## Calculated density, mean nearest-neighbour distance, density of states near the Fermi level and formation energy for crystals of space group I4/mmm

Calculations with LDA in the unnamed code gave the density, mean nearest-neighbour distance, density of states near the Fermi level and formation energy of the 11 crystals of space group I4/mmm listed here.

| crystal | density (g/cm³) | mean nearest-neighbour distance (Å) | DOS within 0.2 eV of the Fermi level (states/eV per atom) | formation energy (eV/atom) |
|---|---|---|---|---|
| LiHf2 | 10.34 | 2.9643 | 0.56 | 0.15 |
| Hf2CS2 | 7.42 | 2.3444 | 0.14 | -0.89 |
| LaPd2As2 | 8.98 | 2.6478 | 0.31 | -0.95 |
| InNi4Sn2Sb | 8.76 | 2.5539 | 0.61 | 0.07 |
| Al2Ni5Cu | 8.01 | 2.4565 | 0.72 | -0.46 |
| Cd3TeS2 | 6.78 | 2.6396 | 0.16 | -0.43 |
| Sn2CS2 | 6.04 | 2.3427 | 0.28 | 0.42 |
| Ta8Cr | 16.73 | 2.7345 | 1.21 | 0.03 |
| InAg4Sn2Sb | 8.54 | 2.7795 | 0.45 | 0.15 |
| Nb8Cr | 8.92 | 2.7268 | 1.32 | 0.04 |
| Hf2Ag | 13.35 | 2.9394 | 0.43 | -0.14 |

A higher density generally went together with a larger mean nearest-neighbour distance. LaPd2As2 and InAg4Sn2Sb did not follow this tendency. LaPd2As2 had the higher density of the two (8.98 g/cm³ against 8.54 g/cm³), but its mean nearest-neighbour distance of 2.6478 Å was smaller than the 2.7795 Å of InAg4Sn2Sb.